Values of elastic constant C13 and elastic constant C44 in crystals that contain gallium

Below are calculated elastic constant C13 and elastic constant C44 for 7 crystals that contain gallium. The values come from PET-OMAD-S calculations run in UPET 0.3.1. The column for mean atomic mass is derived from the formula alone.

| crystal | structure | mean atomic mass (u) | C13 (GPa) | C44 (GPa) |
|---|---|---|---|---|
| Al4Ga2As5N | P3m1 | 53.0 | 40 | 32 |
| AlGa2BAs4 | P3m1 | 59.6 | 37 | 37 |
| Li2Ga2HgAs | P3m1 | 71.5 | 34 | 20 |
| AlGa2SbAs2 | P3m1 | 73.0 | 29 | 29 |
| Ga4SbAs3 | P3m1 | 78.2 | 28 | 28 |
| LiGaTe2 | I-42d | 83.0 | 25 | 17 |
| AlGaHgTe4 | I-4 | 115.4 | 24 | 24 |

There is no exception: the order by mean atomic mass is the order by elastic constant C13 reversed. The highest elastic constant C13 belongs to Al4Ga2As5N and the lowest elastic constant C13 to AlGaHgTe4.